We report here the densities of states near the Fermi level of 11 crystals that contain lanthanum, as calculated at the LDA (VWN) level in FLEUR MaX-R8.1. All calculations were carried out on structures relaxed beforehand with PBEsol. The mean atomic mass is not a calculated quantity but follows directly from the chemical formula.

```
crystal   structure  DOS within 0.2 eV of the Fermi level (states/eV per atom)  mean atomic mass (u)
LaZn      CsCl type                                                        1.0                   102
LaRu3Si2     P6/mmm                                                        0.9                    83
LaCo2Ge2     I4/mmm                                                        0.9                    80
LaTe      NiAs type                                                        0.8                   133
LaPt5        P6/mmm                                                        0.7                   186
LaNiCu4        Cmmm                                                        0.5                    75
LaRu2P2      I4/mmm                                                        0.5                    81
LaIr3Si2     P6/mmm                                                        0.3                   129
LiLaSnP2       Pmmm                                                        0.3                    65
LaAu2Ge2     I4/mmm                                                        0.3                   136
LaSb      rock salt                                                        0.1                   130
```

No clear relationship between the density of states near the Fermi level and the mean atomic mass is apparent in this table. LaZn shows the highest density of states near the Fermi level (1.0 states/eV per atom) and LaSb the lowest (0.1 states/eV per atom).